Minimum direct gap, volume per atom and density of crystals that contain titanium

Listed here are 6 crystals that contain titanium together with their minimum direct gap, volume per atom and density. The calculations used LDA as implemented in GPAW 26.7.0. Only the mean atomic mass is not calculated. It is fixed by the formula.

```
crystal,structure,minimum direct gap (eV),volume per atom (Å³),density (g/cm³),mean atomic mass (u)
Mg2TiO4,spinel,4.59,10.2,3.7,23
TiO2,Fd-3m,3.36,23.7,1.9,27
Sr2HfTiO6,Amm2,2.87,12.6,6.5,50
Ba2ZrTiO6,P4mm,2.45,13.3,6.4,51
HfTiPb2O6,Fm-3m,2.43,12.6,9.7,74
PbTiO3,P4mm,1.92,12.1,8.3,61
```

The largest minimum direct gap in the table belongs to Mg2TiO4, at 4.59 eV, and the smallest to PbTiO3, at 1.92 eV. On the whole, mean atomic mass runs against minimum direct gap: where the minimum direct gap is larger, the mean atomic mass tends to be lower.

The trend does not hold for HfTiPb2O6 and PbTiO3. Although the minimum direct gap of HfTiPb2O6 is larger (2.43 eV versus 1.92 eV), its mean atomic mass is higher (74 u versus 61 u). The minimum direct gap barely separates Ba2ZrTiO6 (2.45 eV) from HfTiPb2O6 (2.43 eV), whereas the mean atomic mass does: 51 u against 74 u.